**Calculated band gap and formation energy of crystals that contain rubidium**

For 10 crystals that contain rubidium, band gap and formation energy were calculated with PBEsol using GPAW. The results are given below. The column for mean atomic mass is computed from the formula alone.

```
crystal            mean atomic mass (u)  band gap (eV)  formation energy (eV/atom)
RbNa5 (P-3m1)                      33.4           0.00                      0.0351
Rb4PdPtC4 (C2/m)                   69.1           1.31                      0.0317
RbLaSi4 (Pmmm)                     56.1           0.00                     −0.2415
RbHg2AsSe (I-4m2)                 128.1           0.00                     −0.3103
RbSrBi (Imm2)                     127.4           0.00                     −0.4749
Rb8GeSnS8 (F-43m)                  62.9           2.02                     −0.9816
RbBr2Cl (P4/mmm)                   70.2           1.58                     −1.1106
CsRbPdBr6 (F-43m)                  89.4           0.50                     −1.1667
Rb2SnI3Br3 (Fmm2)                 101.1           0.25                     −1.2233
CsRbW4O12 (F-43m)                  63.7           0.00                     −2.2009
```

Band gap and formation energy show no consistent connection in these data.